### Outward shift of the neighbours, maximum shift of a host atom and gap between filled and empty levels across sulfur vacancies

Unnamed-code calculations with PBEsol give the outward shift of the neighbours, maximum shift of a host atom and gap between filled and empty levels of the 9 sulfur vacancies listed here.

| crystal | crystal structure | defect | mean outward shift of neighbours (Å) | max. shift of a host atom (Å) | gap between filled and empty levels (eV) |
|---|---|---|---|---|---|
| ZnCd3S4 | P-43m | S vacancy, cell of 31 atoms | -0.257 | 0.565 | 1.9 |
| Zn3Cd4SeS6 | R3m | S vacancy (site 6 of 6), cell of 41 atoms | -0.378 | 0.504 | 0.8 |
| KBiS2 | R-3m | S vacancy, cell of 27 atoms | -0.031 | 0.167 | 1.0 |
| Hf3SnSe2S6 | – | S vacancy (next to 2 Hf and 1 Sn), sheet, cell of 35 atoms | 0.196 | 0.502 | 0.5 |
| CrAgS2 | R3m | S vacancy (6-fold site), −2% biaxial strain in the (0001) plane, cell of 27 atoms | -0.185 | 0.410 | 0.3 |
| Cd6SeS5 | P3m1 | S vacancy (site 2 of 5), cell of 35 atoms | -0.406 | 0.702 | 0.9 |
| Mg7ZnS8 | Cmmm | S vacancy (site 2 of 3), cell of 31 atoms | -0.115 | 1.107 | 1.7 |
| Zn3HgS4 | Pm | S vacancy (site 3 of 4), +2% biaxial strain in the (010) plane, cell of 31 atoms | 0.061 | 0.656 | 1.2 |
| Pb3SeS2 | Immm | S vacancy, cell of 29 atoms | -0.033 | 0.095 | 0.2 |

The maximum shift of a host atom is largest for the S vacancy in Mg7ZnS8, at 1.107 Å, and smallest for the S vacancy in Pb3SeS2, at 0.095 Å. A larger gap between filled and empty levels tends to go with a larger maximum shift of a host atom. Counter to this, the maximum shift of a host atom of the S vacancy in ZnCd3S4 (0.565 Å) is smaller than that of the S vacancy in Cd6SeS5 (0.702 Å), although the S vacancy in ZnCd3S4 has the larger gap between filled and empty levels (1.9 eV against 0.9 eV). Averaged over the 4 crystals that contain zinc, the maximum shift of a host atom is 0.708 Å. The remaining crystals average 0.375 Å.